## Computed Fermi velocity and density of states near the Fermi level of crystals that contain indium

For 8 crystals that contain indium, the table gives the Fermi velocity and density of states near the Fermi level that Elk yields at the WC level. We take the crystal structures as relaxed with PBE and do not relax them again. The formula alone fixes the mean atomic mass, so the calculations do not affect it.

\begin{tabular}{lrrrr}
\hline
crystal & structure & mean atomic mass (u) & mean Fermi velocity (×10⁵ m/s) & DOS within 0.2 eV of the Fermi level (states/eV per atom) \\
\hline
Li3In & Fm-3m & 34 & 8.4 & 0.402 \\
InP & WC type & 73 & 8.5 & 0.495 \\
InCu & CsCl type & 89 & 10.9 & 0.402 \\
In2SbP & R-3m & 96 & 7.9 & 0.494 \\
InAg & CsCl type & 111 & 12.0 & 0.394 \\
InTe & CsCl type & 121 & 7.1 & 0.681 \\
In2Au & antifluorite & 142 & 11.6 & 0.350 \\
InAu & CsCl type & 156 & 10.6 & 0.435 \\
\hline
\end{tabular}

A higher Fermi velocity tends to go with a lower density of states near the Fermi level in this set. An exception is InAu, whose Fermi velocity of 10.6 ×10⁵ m/s is higher than that of Li3In (8.4 ×10⁵ m/s), while its density of states near the Fermi level, 0.435 states/eV per atom, is higher than that of Li3In, 0.402 states/eV per atom. In InCu 0.402 states/eV per atom, InAg 0.394 states/eV per atom, InAu 0.435 states/eV per atom, the density of states near the Fermi level changes direction along the group. InTe shows the highest density of states near the Fermi level in the table (0.681 states/eV per atom), while In2Au shows the lowest (0.350 states/eV per atom).